# Crystals of space group R3m that contain sulfur: formation energy and band gap

None of the values in this table are measured. The formation energy and band gap of these 11 crystals of space group R3m that contain sulfur come from PBEsol calculations carried out in Quantum ESPRESSO 7.5. One column is not a result of the calculations at all: the mean atomic mass is given by the formula.

```
crystal     mean atomic mass (u)  formation energy (eV/atom)  band gap (eV)
Hg5TeSeS3                  130.6                     −0.1457          0.000
In4CdP4S                    72.8                     −0.2862          0.441
MnHgS2                      79.9                     −0.2999          0.000
Zn5Hg2Te6S                 109.0                     −0.3135          0.000
Sn4TeSeS6                   72.8                     −0.3685          0.162
Cd4Te2SeS                  102.0                     −0.4449          0.000
Zn5Hg2TeS6                  74.9                     −0.5273          0.000
Zn5Te2SeS2                  72.5                     −0.5574          0.271
Zn4PbSeS4                   67.6                     −0.6461          0.446
CaMnS2                      39.8                     −1.1177          0.816
Mg4TeSeS2                   46.0                     −1.1801          1.221
```

The 4 crystals that contain mercury have a mean band gap of 0.000 eV. For the others the mean is 0.480 eV. Compare mean atomic mass and band gap and you find that the higher the mean atomic mass, the smaller the band gap, in most but not all cases. In4CdP4S and Zn5Te2SeS2 run against this: In4CdP4S has the higher mean atomic mass (72.8 u against 72.5 u), yet its band gap is larger (0.441 eV against 0.271 eV).